**Calculated effective electron mass and effective hole mass for sheets that contain sulfur**

I ran LDA calculations in GPAW on 10 sheets that contain sulfur, and the table below collects their effective electron mass and effective hole mass. All calculations start from structures relaxed with PBE+D3(BJ).

```
crystal              form  electron mass (mₑ)  hole mass (mₑ)
GeSnS4           2 layers                0.38            0.52
PtSnSe2S2        3 layers                0.87            0.52
GaS              2 layers                0.50            3.36
Sn2SeS3          2 layers                0.35            0.45
Sn3Se5S      single layer                0.33            0.38
PtSnSeS3         2 layers                0.75            0.73
Zr2Hf2Se3S5      2 layers                0.34            0.17
Sb4Se3S3     single layer                0.14            0.47
WS2              2 layers                0.59            0.89
SnSeS            2 layers                0.32            0.43
```

- Where the effective electron mass is larger, the effective hole mass is usually larger too.
- PtSnSe2S2 and GaS do not fit the tendency. With 0.87 mₑ against 0.50 mₑ, PtSnSe2S2 has the larger effective electron mass, while its effective hole mass of 0.52 mₑ is smaller than the 3.36 mₑ of GaS.
- For the 7 entries that contain selenium, the mean effective hole mass comes to 0.45 mₑ. For the others it is 1.59 mₑ.